Calculated band gap and effective hole mass for crystals of three elements

I ran PBE calculations in GPAW 26.7.0 with local orbitals for 15 crystals of three elements and collected their band gap and effective hole mass in the table below. The mean atomic mass in the table is not a calculated result. It follows directly from the chemical formula. Band gaps calculated with PBE are usually smaller than measured ones.

```
crystal	band gap (eV)	hole mass (mₑ)	mean atomic mass (u)
Si2CO6 (C2)	6.1	2.6	18
SnSiO4 (R-3m)	1.5	2.2	35
Bi3AsO7 (P-1)	2.0	1.7	74
Y2TiO5 (Cmcm)	3.1	1.5	38
SnPb2Se4 (Ama2)	1.3	1.2	121
Cu3BiS3 (P2_12_12_1)	0.6	0.8	71
LiAgCl2 (P4/mmm)	1.3	0.7	46
SnTeO4 (Cmmm)	0.5	0.6	52
SiSnC2 (P3m1)	1.1	0.5	43
ScAlSb2 (R3m)	0.9	0.4	79
Pb4Te3Se (P3m1)	1.1	0.4	161
Be3Cd5Te8 (Cm)	1.1	0.3	101
Zn3Cd5Te8 (Cm)	0.7	0.2	111
Cd2TeS (P-4m2)	0.5	0.2	96
Cd4Te3Se (P3m1)	0.3	0.1	114
```

In general, a larger band gap goes with a larger effective hole mass in this set, with some exceptions. I find that Pb4Te3Se and Cu3BiS3 break the tendency. Pb4Te3Se has the larger band gap (1.1 eV to 0.6 eV), while its effective hole mass, 0.4 mₑ, is smaller than that of Cu3BiS3, 0.8 mₑ. Mean effective hole mass: 1.7 mₑ for the 5 crystals that contain oxygen, 0.5 mₑ for the others.